Below are calculated values for 10 films with (100) faces. The table gives the minimum direct gap and electron affinity, computed with r2SCAN in the unnamed plane-wave code.

<table>
<tr><th>crystal</th><th>crystal structure</th><th>film</th><th>minimum direct gap (eV)</th><th>electron affinity (eV)</th></tr>
<tr><td>Al2Ga3Sb4As(100)</td><td>Imm2</td><td>6.4 Å</td><td>0.488</td><td>4.720</td></tr>
<tr><td>Si2Sn(100)</td><td>Imma</td><td>8.1 Å, H-capped</td><td>0.924</td><td>3.698</td></tr>
<tr><td>ZrO2(100)</td><td>P4_2/nmc</td><td>10.8 Å</td><td>4.047</td><td>2.065</td></tr>
<tr><td>GaAlN2(100)</td><td>P-4m2</td><td>14.1 Å</td><td>2.740</td><td>3.275</td></tr>
<tr><td>Li2ScInO4(100)</td><td>I-4m2</td><td>6.4 Å</td><td>3.501</td><td>2.317</td></tr>
<tr><td>Al4GaSb5(100)</td><td>Imm2</td><td>4.3 Å</td><td>1.694</td><td>3.659</td></tr>
<tr><td>Si3Ge(100)</td><td>C2</td><td>13.5 Å, H-capped</td><td>0.189</td><td>4.112</td></tr>
<tr><td>ThSeO(100)</td><td>P4/nmm</td><td>10.0 Å</td><td>1.835</td><td>2.667</td></tr>
<tr><td>Mg4Zn3O7(100)</td><td>C2/m</td><td>9.5 Å</td><td>3.030</td><td>2.280</td></tr>
<tr><td>Sr2MgSb2(100)</td><td>Cmc2_1</td><td>9.5 Å</td><td>0.919</td><td>2.851</td></tr>
</table>

Of all crystals in the table, ZrO2(100) has the largest minimum direct gap and Si3Ge(100) the smallest. The minimum direct gap and the electron affinity tend to move in opposite directions. A larger minimum direct gap usually comes with a smaller electron affinity.

An exception to the trend: Al4GaSb5(100) has a larger minimum direct gap than Sr2MgSb2(100) (1.694 eV against 0.919 eV), but a larger electron affinity (3.659 eV against 2.851 eV). Of the crystals in the table, 4 contain oxygen. They average 3.103 eV in minimum direct gap. The remaining crystals average 1.159 eV.